Here we compare 10 phosphorus-doped crystals by their maximum atomic spin moment and gap between filled and empty levels. Every value comes from an HSE06 calculation in VASP. The atomic positions and cell shapes are relaxed beforehand with PBEsol.

```
crystal	crystal structure	defect	max. spin moment of an atom (μB)	gap between filled and empty levels (eV)
Cu2O	Pn-3m	P-doped, cell of 24 atoms	0.093	0.00
Th2SeN2	I4/mmm	P-doped, cell of 25 atoms	0.279	0.00
MgO	rock salt	P-doped, cell of 32 atoms	0.327	0.00
CdSe	wurtzite	P-doped, cell of 36 atoms	0.156	0.10
MgTe	wurtzite	P-doped, cell of 36 atoms	0.159	0.17
Sn3Se2S4	–	P-doped, sheet, cell of 27 atoms	0.206	0.44
Li3TaO4	C2/c	P-doped, cell of 32 atoms	0.347	1.28
NiCN2	Cmcm	P-doped, cell of 32 atoms	1.553	1.73
Si3GeO8	Cmmm	P-doped, cell of 24 atoms	0.431	2.38
HfSiO4	P-6m2	P-doped, cell of 36 atoms	0.351	2.41
```

Crystals with a larger maximum atomic spin moment mostly have a larger gap between filled and empty levels as well. Compare P-doped MgO with P-doped MgTe. The maximum atomic spin moment is larger for P-doped MgO, 0.327 μB against 0.159 μB, and still the gap between filled and empty levels of P-doped MgO is smaller: 0.00 eV against 0.17 eV. Between P-doped Cu2O, at 0.093 μB, and P-doped NiCN2, at 1.553 μB, lie the maximum atomic spin moments of all the other crystals.